Listed below are 12 crystals that contain aluminium together with their c-axis lattice thermal conductivity at 300 K, basal-plane phonon-limited electron mobility at 300 K and static permittivity. The values come from PBEsol calculations performed in Quantum ESPRESSO 7.5. The mobility also draws on other calculations: HSE06 bands from VASP, and GGA electron–phonon couplings from Quantum ESPRESSO.

```
crystal  structure  c-axis lattice thermal conductivity at 300 K (W/(m K))  basal-plane phonon-limited electron mobility at 300 K (cm²/(V s))  static relative permittivity
GaAlN2         R3m                                                  110.89                                                             1285.7                           9.3
Al2AsP       P-4m2                                                   47.72                                                              534.2                          11.1
GaAlN2        R-3m                                                   17.71                                                              513.7                          30.2
Al2GaN3       P3m1                                                   78.84                                                              475.4                           9.1
YAlN2         P3m1                                                   19.35                                                              397.1                          12.4
AlBP2          R3m                                                   60.66                                                              392.8                          11.0
GaAlP2        P3m1                                                   39.32                                                              392.1                          11.6
AlInP2       P-4m2                                                   27.55                                                              245.7                          12.1
AlBN2          R3m                                                   39.64                                                              218.8                           9.9
AlAs      wurtzite                                                   61.94                                                              182.5                          11.6
AlInP2        P3m1                                                   24.91                                                              158.6                          11.8
ScAlN2         R3m                                                   45.93                                                               25.8                          11.2
```

Among the crystals listed, GaAlN2 (R3m) has the highest c-axis lattice thermal conductivity at 300 K, at 110.89 W/(m K), while GaAlN2 (R-3m) has the lowest, at 17.71 W/(m K). There is a general tendency for the static permittivity to decrease as the c-axis lattice thermal conductivity at 300 K increases, with some departures from it. AlAs and AlBN2 run counter to this tendency. AlAs has the higher c-axis lattice thermal conductivity at 300 K of the two, 61.94 W/(m K) against 39.64 W/(m K), but a higher static permittivity, 11.6 against 9.9.